### Mean nearest-neighbour distance and surface energy for a set of films with (110) faces

The table below lists the mean nearest-neighbour distance and surface energy of 16 films with (110) faces, calculated with PET-OMat-S+D3(BJ) in UPET.

```
crystal          crystal structure    film  mean nearest-neighbour distance (Å)  surface energy (J/m²)
CsTlICl(110)                  P4mm  10.3 Å                               3.1903                   0.14
Rb2ICl(110)                 P4/mmm   5.8 Å                               3.4058                   0.22
HgTe(110)              zinc blende  14.1 Å                               2.7828                   0.26
HgSe(110)              zinc blende  20.0 Å                               2.6405                   0.31
CdTe(110)              zinc blende   9.3 Å                               2.7915                   0.35
AlCuTe2(110)                 I-42d   4.2 Å                               2.5609                   0.50
GaSb(110)              zinc blende  11.0 Å                               2.6533                   0.67
GaP(110)               zinc blende   3.8 Å                               2.3087                   0.85
Mg2CdO3(110)                I4/mmm   4.4 Å                               2.1218                   0.92
ZnO(110)               zinc blende   4.9 Å                               1.9151                   1.25
ZrO2(110)                 I4_1/amd   5.7 Å                               1.9717                   1.60
SiO2(110)                   rutile   8.9 Å                               1.7397                   1.68
LuNiP(110)            half-Heusler   8.2 Å                               2.3837                   1.81
BAs(110)               zinc blende   6.8 Å                               2.0284                   1.89
ZrHfO4(110)                 I4_1/a   5.4 Å                               2.0610                   1.97
Ti2GaPt2Sb(110)              I-42d   4.3 Å                               2.5278                   1.98
```

The lowest surface energy is obtained for CsTlICl(110) (0.14 J/m²) and the highest surface energy for Ti2GaPt2Sb(110) (1.98 J/m²). Mean nearest-neighbour distance and surface energy run roughly against each other: the crystals with a larger mean nearest-neighbour distance mostly have a lower surface energy.

Exceptions exist, such as Ti2GaPt2Sb(110) compared with ZnO(110). The mean nearest-neighbour distance of Ti2GaPt2Sb(110) (2.5278 Å) is larger than that of ZnO(110) (1.9151 Å), but its surface energy (1.98 J/m²) is higher than 1.25 J/m². Similar mean nearest-neighbour distance does not mean similar surface energy here: AlCuTe2(110) and Ti2GaPt2Sb(110) are at 2.5609 Å and 2.5278 Å in mean nearest-neighbour distance, but at 0.50 J/m² and 1.98 J/m² in surface energy. A mean surface energy of 0.37 J/m² is obtained for the 3 crystals that contain tellurium, compared with 1.18 J/m² for the others.